**Computed band gap and mean nearest-neighbour distance for a set of single layers**

Listed below are 14 single layers and their band gap and mean nearest-neighbour distance, each computed in VASP with MS2.

```
crystal     band gap (eV)  mean nearest-neighbour distance (Å)
InBi2SbTe6           0.66                                 2.98
Sb                   0.00                                 2.82
WTe2                 1.22                                 2.70
GaInTe2              1.62                                 2.67
ZrS2                 1.50                                 2.57
SnS2                 2.05                                 2.56
ZrHfP2Cl2            2.33                                 2.56
GaInSeS              1.72                                 2.50
ZrTiP2Cl2            1.88                                 2.49
GaInS2               2.45                                 2.43
TiS2                 0.39                                 2.42
Si                   0.00                                 2.23
GaN                  2.54                                 1.83
C                    0.00                                 1.42
```

Averaged over the 4 crystals that contain gallium, the band gap is 2.08 eV. For the remaining crystals the mean is 1.00 eV. No clear relation between band gap and mean nearest-neighbour distance is apparent in this table.